The table lists 11 point defects in crystals that contain oxygen with their maximum gap near the Fermi level and defect formation energy. We calculate all values with PBEsol in GPAW 26.7.0.

```
crystal,crystal structure,defect,max. gap near the Fermi level (eV),defect formation energy (eV)
CdAs2O6,P-31m,"O interstitial, cell of 28 atoms",1.02,2.23
ZrHfO4,P-4m2,"Hf interstitial, cell of 25 atoms",1.99,3.10
NbInSi2O8,I-4m2,"O vacancy (3-fold site), cell of 35 atoms",1.81,4.91
BaTiO3,P4mm,"O interstitial, cell of 31 atoms",1.80,1.78
La5YO9,P3m1,"O vacancy (site 2 of 9), cell of 44 atoms",2.87,6.44
TaNbAg2O6,R-3,"Ta-on-Nb antisite, cell of 40 atoms",1.39,-0.54
HfTi3O8,P-4m2,"Hf vacancy, cell of 47 atoms",1.74,16.76
Ba2CuClO2,R-3m,"O interstitial, cell of 25 atoms",1.73,-0.70
Y2TaNbO8,P2,"Y vacancy (site 1 of 2), cell of 23 atoms",2.80,14.94
MgZnGe2O6,R3,"Mg-on-Zn antisite, cell of 40 atoms",3.16,-2.82
HfTiAl4O10,Amm2,"Ti interstitial, cell of 49 atoms",2.65,2.23
```

- The maximum gap near the Fermi level of the Mg-on-Zn antisite in MgZnGe2O6 is 3.16 eV. This is the largest value here. The smallest value belongs to the O interstitial in CdAs2O6, at 1.02 eV.
- Compare the maximum gap near the Fermi level with the defect formation energy. No clear trend links them in this set.
- The maximum gap near the Fermi level of the Hf vacancy in HfTi3O8 is 1.74 eV. The maximum gap near the Fermi level of the O interstitial in Ba2CuClO2 is 1.73 eV, nearly the same. Yet the defect formation energy is 16.76 eV for the Hf vacancy in HfTi3O8 and −0.70 eV for the O interstitial in Ba2CuClO2.

The defects are neutral. Their energies are for atoms exchanged with the pure elements.